## Density, longitudinal speed of sound and transverse speed of sound of crystals of three elements from calculation

The table below lists the density, longitudinal speed of sound and transverse speed of sound of 12 crystals of three elements, all of which were calculated with MACE-MPA-0 in MACE.

```
crystal,structure,density (g/cm³),longitudinal speed of sound (km/s),transverse speed of sound (km/s)
TaGaO4,I4_1/amd,7.7,6.66,3.3
TiNbGe4,F222,7.3,6.33,3.7
Al7Co4Cu3,P3m1,5.6,5.93,3.0
Co2PtRh,P3m1,13.0,5.13,2.6
Mg4Ta2S9,P-3c1,4.1,4.63,2.0
In2Ni3Sn,P6/mmm,8.3,4.56,2.5
BaTiS3,R3m,4.1,4.43,2.1
MgZnSe2,R3m,4.0,4.41,2.3
MgZn3Se4,Pmm2,4.5,4.30,2.2
In3Ni2Ag,Cmmm,8.1,3.97,2.1
ZnCuTe2,P4/mmm,7.2,3.42,1.8
SnPb3Te4,Cmmm,7.5,2.96,1.7
```

Crystals with a higher longitudinal speed of sound tend to have a higher transverse speed of sound as well, although the trend is not strict. Not all crystals follow the trend, as Mg4Ta2S9 and MgZnSe2 show. The longitudinal speed of sound is higher for Mg4Ta2S9 (4.63 km/s versus 4.41 km/s), but the transverse speed of sound of Mg4Ta2S9, 2.0 km/s, is lower than that of MgZnSe2, 2.3 km/s. The calculated transverse speed of sound reaches its largest value for TiNbGe4, namely 3.7 km/s, and its smallest for SnPb3Te4, namely 1.7 km/s.